## Computed maximum atomic spin moments for crystals of space group I-4m2

We calculated the maximum atomic spin moments of 11 crystals of space group I-4m2 with AM05, running the calculations in VASP. The table gathers the results. The structures used here were relaxed beforehand with PBEsol, another method. The mean atomic mass in the table is not a result of the calculations. It follows directly from the chemical formula.

| crystal | mean atomic mass (u) | max. spin moment of an atom (μB) |
|---|---|---|
| VWCN | 65 | 0.3 |
| TaVO4 | 49 | 1.8 |
| HfVO4 | 49 | 1.0 |
| TaGaCu4O8 | 45 | 0.5 |
| CaMnFeP2 | 43 | 0.3 |
| NbGaCu4O8 | 39 | 0.5 |
| GaCu4AsO8 | 38 | 0.4 |
| VGaCu4O8 | 36 | 0.4 |
| FeCoB2 | 34 | 1.5 |
| MnCoB2 | 34 | 1.5 |
| TiVO4 | 27 | 0.9 |

Splitting the table helps here. Crystals that contain gallium, 4 in all, average 0.5 μB in maximum atomic spin moment, and the rest average 1.0 μB. Plotting mean atomic mass against maximum atomic spin moment for these crystals would give no clear trend.